### Table of calculated substitution energy, distance to the site's neighbours, maximum gap near the Fermi level and change in volume per atom: point defects in crystals that contain germanium

This memo collects calculated substitution energy, distance to the site's neighbours, maximum gap near the Fermi level and change in volume per atom for 9 point defects in crystals that contain germanium. The calculations were run with PBEsol in VASP 6.6.1.

| crystal | crystal structure | defect | substitution energy (eV) | mean distance to neighbours (Å) | max. gap near the Fermi level (eV) | change in volume (%) |
|---|---|---|---|---|---|---|
| Si3Ge2 | Cm | P-doped, cell of 30 atoms | 0.296 | 2.36 | 0.490 | -0.72 |
| Ge4SnTe4Se | Cm | Bi-doped, cell of 30 atoms | 0.946 | 2.94 | 0.236 | -0.70 |
| Si9Ge | I-4 | Bi-doped, cell of 40 atoms | 1.418 | 2.65 | 0.336 | 1.36 |
| SiGeSnN4 | Cc | In-doped, cell of 28 atoms | 1.421 | 2.05 | 1.440 | 0.85 |
| LiTaGeO5 | C2/c | Ga-doped, cell of 32 atoms | 1.791 | 1.83 | 3.799 | 0.83 |
| Mg2GeO4 | spinel | Ga-doped, cell of 56 atoms | 2.045 | 1.87 | 3.200 | 0.53 |
| GeSnO4 | P-42_1m | In-doped, cell of 24 atoms | 2.143 | 2.12 | 1.104 | 1.29 |
| Hf2GeSnO8 | Immm | Sc-doped, cell of 36 atoms | 2.577 | 2.09 | 2.107 | 0.08 |
| Zr3GeO8 | I-42m | S-doped, cell of 24 atoms | 4.811 | 2.48 | 2.590 | 6.72 |

Of the crystals in the table, Bi-doped Ge4SnTe4Se has the largest distance to the site's neighbours, at 2.94 Å, and Ga-doped LiTaGeO5 has the smallest, at 1.83 Å. The distance to the site's neighbours and the maximum gap near the Fermi level mostly move in opposite directions. A crystal with a larger distance to the site's neighbours usually has a smaller maximum gap near the Fermi level. One exception: S-doped Zr3GeO8 has a larger distance to the site's neighbours than In-doped SiGeSnN4 (2.48 Å against 2.05 Å), while the maximum gap near the Fermi level of S-doped Zr3GeO8 is larger (2.590 eV against 1.440 eV). The 5 crystals that contain oxygen have a mean distance to the site's neighbours of 2.08 Å. For the others, the mean is 2.50 Å. For these defects, which are neutral, the energies are based on exchanging atoms with the pure elements.